# Crystals of space group P-62m: computed formation energy and mean nearest-neighbour distance

Below you will find formation energy and mean nearest-neighbour distance of 11 crystals of space group P-62m. The numbers come from PET-OMat-S calculations run in UPET 0.3.1.

| crystal | formation energy (eV/atom) | mean nearest-neighbour distance (Å) |
|---|---|---|
| Ga2Ni6P | -0.41 | 2.3066 |
| NiPdP | -0.48 | 2.3360 |
| Co2NiPdAs2 | -0.10 | 2.3832 |
| NiRuSi | -0.36 | 2.4309 |
| TiCoGe | -0.60 | 2.4693 |
| Co9Rh2Ir | 0.04 | 2.4908 |
| ZrTiSi | -0.77 | 2.6738 |
| Sc3Al3Ga2Pt | -0.83 | 2.6824 |
| K5CuSe3 | -0.86 | 2.9064 |
| Na5AgTe3 | -0.68 | 2.9573 |
| Ba2NaLiBi2 | -0.76 | 3.3561 |

In most cases a higher formation energy goes along with a smaller mean nearest-neighbour distance. Compare Co9Rh2Ir with NiPdP: Co9Rh2Ir has the higher formation energy, 0.04 eV/atom against -0.48 eV/atom, and still its mean nearest-neighbour distance is larger, 2.4908 Å against 2.3360 Å. Close formation energy values do not guarantee close mean nearest-neighbour distance values. ZrTiSi and Ba2NaLiBi2 sit at -0.77 eV/atom and -0.76 eV/atom for formation energy, but at 2.6738 Å and 3.3561 Å for mean nearest-neighbour distance. The 3 crystals that contain cobalt have a mean formation energy of -0.22 eV/atom, against -0.64 eV/atom for the rest.